Below: density of states near the Fermi level and surface energy for 8 films with (11-20) faces, as calculated with r2SCAN in the unnamed plane-wave code.

| crystal | crystal structure | film | DOS within 0.2 eV of the Fermi level (states/eV per atom) | surface energy (J/m²) |
|---|---|---|---|---|
| HfCu2P2(11-20) | P-3m1 | 9.4 Å | 0.2 | 1.3 |
| ZnBe6Ni(11-20) | R-3m | 7.3 Å | 0.3 | 1.8 |
| Hf2Ti2C3N(11-20) | R-3m | 4.7 Å | 0.4 | 3.7 |
| ZrTiC2(11-20) | R-3m | 8.0 Å | 0.4 | 3.5 |
| Al6NiCuPt2(11-20) | P3m1 | 6.2 Å | 0.4 | 1.6 |
| HfTiNbN3(11-20) | P3m1 | 7.7 Å | 0.5 | 2.6 |
| PdTe(11-20) | NiAs type | 10.4 Å | 0.6 | 0.5 |
| VMoN2(11-20) | P-6m2 | 5.6 Å | 0.7 | 2.8 |

The density of states near the Fermi level ranged from 0.2 states/eV per atom for HfCu2P2(11-20) up to 0.7 states/eV per atom for VMoN2(11-20). No clear relation between the density of states near the Fermi level and the surface energy was seen in this table.